The table reports net spin moment per atom and volume per atom for 8 crystals that contain carbon. These values were not measured but calculated, with PBE+U in VASP 6.6.1. The column of mean atomic masses is given by the formula of each crystal rather than by the calculations.

| crystal | structure | mean atomic mass (u) | net moment per atom (μB) | volume per atom (Å³) |
|---|---|---|---|---|
| GdPd2C2 | Fddd | 79 | 1.4 | 14.58 |
| Eu2CoC4 | Ibam | 59 | 2.0 | 15.48 |
| Sr5Mn4CO13 | Pm | 38 | 0.7 | 13.32 |
| CaMnCO4 | Ccc2 | 24 | 0.0 | 15.01 |
| Na2Co2C2O7 | Cc | 23 | 0.0 | 13.00 |
| CaCoC2O6 | R-3 | 22 | 0.3 | 11.06 |
| Na2CoC2O6 | P-1 | 20 | 0.0 | 10.87 |
| Li2FeC2O6 | P2_1/c | 17 | 0.0 | 13.37 |

Crystals with a larger net spin moment per atom tend to have a higher mean atomic mass as well. One deviation is seen for CaCoC2O6 compared with CaMnCO4: the net spin moment per atom is larger for CaCoC2O6 (0.3 μB) than for CaMnCO4 (0.0 μB), whereas the mean atomic mass of CaCoC2O6 (22 u) is lower than that of CaMnCO4 (24 u).